For each of 13 films that contain boron, the table gives the work function and surface energy, computed with r2SCAN using the VASP 6.6.1 code.

```
crystal	crystal structure	film	work function (eV)	surface energy (J/m²)
Ni2B(100)	I4/mcm	4.9 Å	4.3	2.84
LaNiBN(100)	P4/nmm	3.7 Å	2.7	1.56
TaNiB2(001)	Pnma	8.1 Å	4.9	3.13
CrB4(010)	Pnnm	5.4 Å	5.9	4.23
Co2MoB4(001)	Immm	12.3 Å	5.1	2.52
ThWB4(010)	Cmmm	14.4 Å	3.1	2.32
ZrBeB(11-20)	P-6m2	6.8 Å	3.6	3.00
LaB6(110)	Pm-3m	11.7 Å	5.0	2.89
CaB6(110)	Pm-3m	11.7 Å	5.2	3.14
TiB2(10-11)	P6/mmm	6.1 Å	4.5	3.21
MgB2(10-11)	P6/mmm	12.7 Å	3.5	1.91
ZrCoBC(100)	P4/nmm	10.1 Å	4.4	3.03
LaCo2B2(100)	I4/mmm	7.1 Å	3.9	2.35
```

The surface energy spans the range from 1.56 J/m² for LaNiBN(100) to 4.23 J/m² for CrB4(010). As a loose trend, the work function is larger in those crystals whose surface energy is higher. The trend is not without exceptions. The surface energy of ZrCoBC(100) is higher than that of Co2MoB4(001), 3.03 J/m² compared with 2.52 J/m², but the work function of ZrCoBC(100) is smaller: 4.4 eV against 5.1 eV. ZrBeB(11-20) and Ni2B(100) break the pattern too: ZrBeB(11-20) has the higher surface energy (3.00 J/m² against 2.84 J/m²), yet its work function, at 3.6 eV, is smaller than that of Ni2B(100) (4.3 eV). Those 3 crystals that contain lanthanum come out at 2.27 J/m² for the mean surface energy, and the remaining crystals at 2.93 J/m².